In the table, 9 crystals that contain boron are given with their minimum direct gap and effective hole mass, which were obtained from PBEsol calculations in GPAW. Prior to these calculations, the structures were relaxed with r2SCAN.

```
crystal   structure  minimum direct gap (eV)  hole mass (mₑ)
GaBSbAs         R3m                     0.86           0.148
Al2B3Sb5         C2                     1.26           0.180
B3SbAsP        Imm2                     0.57           0.238
B3SbAsP        P3m1                     1.53           0.248
B2PN          P-4m2                     0.47           0.272
InBN2          P3m1                     0.88           0.379
CuBSeS          P-4                     1.70           0.582
SnPbB2O6        R-3                     3.80           1.719
LiPbBO4         I-4                     1.83           2.640
```

Crystals with a larger minimum direct gap tend to have a larger effective hole mass as well. An exception is found for Al2B3Sb5 and B2PN: the minimum direct gap of Al2B3Sb5 is larger (1.26 eV against 0.47 eV), yet its effective hole mass is smaller (0.180 mₑ against 0.272 mₑ). Another exception is given by B3SbAsP (P3m1) and InBN2. The larger minimum direct gap is found for B3SbAsP (P3m1) (1.53 eV against 0.88 eV), but its effective hole mass of 0.248 mₑ is smaller than the 0.379 mₑ of InBN2. Of all crystals in the table, B2PN has the smallest minimum direct gap (0.47 eV) and SnPbB2O6 the largest (3.80 eV). Among the listed crystals, 3 contain phosphorus. Their mean minimum direct gap is 0.86 eV, against 1.72 eV for the others.